Here are 16 point defects in crystals that contain barium, each with its change in volume per atom and distance to the site's neighbours as calculated with MACE-MPA-0 in MACE.

```
crystal     crystal structure                      defect  change in volume (%)  mean distance to neighbours (Å)
BaRh2As2               I4/mmm   P-doped, cell of 25 atoms                  -0.7                           2.3438
Ba2ScTaO6                Pmm2   N-doped, cell of 40 atoms                  -0.2                           1.9975
BaRuO3                   R-3m   N-doped, cell of 30 atoms                   0.1                           1.8173
Ba2HfTaO6              P4/mmm                     3.33% N                   0.2                           1.9772
BaPd5                  P6/mmm  Cs-doped, cell of 36 atoms                   0.3                           3.4966
BaIn9Ir2               P6/mmm  Sn-doped, cell of 24 atoms                   0.4                           3.2078
BaCl2                fluorite                     12.5% K                   0.4                           3.3204
Ba2LaAg3O7               Pmmm                     7.14% N                   0.6                           2.0245
BaCd2P2                 P-3m1  Si-doped, cell of 30 atoms                   0.8                           2.7451
Ba5Al5Pb                P-6m2  In-doped, cell of 33 atoms                   0.8                           2.8702
BaNa4N2              I4_1/amd   O-doped, cell of 28 atoms                   0.8                           2.1858
BaPbS2                   R-3m  As-doped, cell of 28 atoms                   1.3                           3.1156
BaBe3O4                 P-62c  Cl-doped, cell of 64 atoms                   2.2                           2.0822
Ba2LaRuO6                 R-3   S-doped, cell of 30 atoms                   3.1                           2.3078
BaGeB2O6                  R-3                      25% Al                   4.7                           1.7847
BaSrTi2O6                Pmm2  As-doped, cell of 30 atoms                   9.4                           2.4889
```

Knowing the distance to the site's neighbours of a crystal in this table says little about its change in volume per atom. The largest distance to the site's neighbours belongs to Cs-doped BaPd5 (3.4966 Å), the smallest distance to the site's neighbours to BaGeB2O6 with 25% Al (1.7847 Å).